# The mean nearest-neighbour distance and surface energy of films that contain aluminium

This table gives calculated mean nearest-neighbour distance and surface energy for 11 films that contain aluminium. The method is SevenNet-l3i5, and the program is SevenNet.

| crystal | crystal structure | film | mean nearest-neighbour distance (Å) | surface energy (J/m²) |
|---|---|---|---|---|
| Al2CoNi(110) | P4/mmm | 6.1 Å | 2.44 | 1.6 |
| Cs3AlF6(110) | Fm-3m | 6.5 Å | 2.15 | 0.3 |
| AlB3N4(11-20) | P3m1 | 4.0 Å | 1.53 | 1.1 |
| ZnAl2Ga2Pt(010) | R3m | 4.2 Å | 2.51 | 0.9 |
| Al4GaAs5(11-20) | R3m | 6.1 Å | 2.46 | 0.7 |
| AlP(110) | zinc blende | 9.7 Å | 2.35 | 0.9 |
| Al2Ga3P5(11-20) | R3m | 5.8 Å | 2.35 | 0.8 |
| ScAl(110) | CsCl type | 21.3 Å | 2.91 | 1.1 |
| Al3In2As5(100) | I-4m2 | 8.3 Å | 2.52 | 0.5 |
| AlNi(110) | CsCl type | 8.2 Å | 2.47 | 1.5 |
| MgAl2(0001) | CdI2 type | 14.3 Å | 2.92 | 0.8 |

Of all entries, MgAl2(0001) shows the largest mean nearest-neighbour distance and AlB3N4(11-20) the smallest mean nearest-neighbour distance. No clear connection between the surface energy and the mean nearest-neighbour distance appears among these crystals.